Bulk moduli were calculated for 8 crystals of two elements with r2SCAN in the unnamed code and are collected below. Note on mean atomic mass: derived from the formula only.

| crystal | structure | mean atomic mass (u) | bulk modulus (GPa) |
|---|---|---|---|
| HfW2 | Fd-3m | 182.1 | 232 |
| ZrRu | CsCl type | 96.1 | 192 |
| SiO2 | Fd-3m | 20.0 | 158 |
| NiAs | NiAs type | 66.8 | 148 |
| GdPd3 | Pm-3m | 119.1 | 136 |
| CeO2 | P4_2/mnm | 57.4 | 134 |
| AuAg | R-3m | 152.4 | 129 |
| AgIn2 | I4/mcm | 112.5 | 61 |

The highest bulk modulus belongs to HfW2 (232 GPa) and the lowest to AgIn2 (61 GPa). No clear relation between bulk modulus and mean atomic mass in this table.